Here we look at 9 films that contain aluminium. Their density of states near the Fermi level and surface energy were calculated with PBE, using GPAW, and are given in the table.

```
crystal	crystal structure	film	DOS within 0.2 eV of the Fermi level (states/eV per atom)	surface energy (J/m²)
AlIn2P3(10-10)	P-3m1	13.2 Å	0.267	0.49
Al3Ag2(001)	C2/m	10.0 Å	0.405	0.90
Al3NiAg2(110)	P4/mmm	6.3 Å	0.351	0.97
AlPd(001)	P2_13	7.4 Å	0.319	1.36
Al5Co2(100)	C2/m	12.6 Å	0.471	1.53
TiNbAl4(010)	Amm2	7.8 Å	0.693	1.92
TaAlSiC(11-20)	R3m	4.6 Å	0.359	1.93
AlCo(110)	CsCl type	16.1 Å	0.493	2.11
Ti2AlC(10-10)	P6_3/mmc	10.6 Å	0.709	2.59
```

Of all the crystals in the table, Ti2AlC(10-10) has the highest density of states near the Fermi level (0.709 states/eV per atom) and AlIn2P3(10-10) the lowest (0.267 states/eV per atom). In general, the surface energy and the density of states near the Fermi level go up together, although not in every case. One case that goes against this is AlPd(001) compared with Al3Ag2(001). With a surface energy of 1.36 J/m² against 0.90 J/m², AlPd(001) has the higher surface energy, but its density of states near the Fermi level of 0.319 states/eV per atom is lower than the 0.405 states/eV per atom of Al3Ag2(001).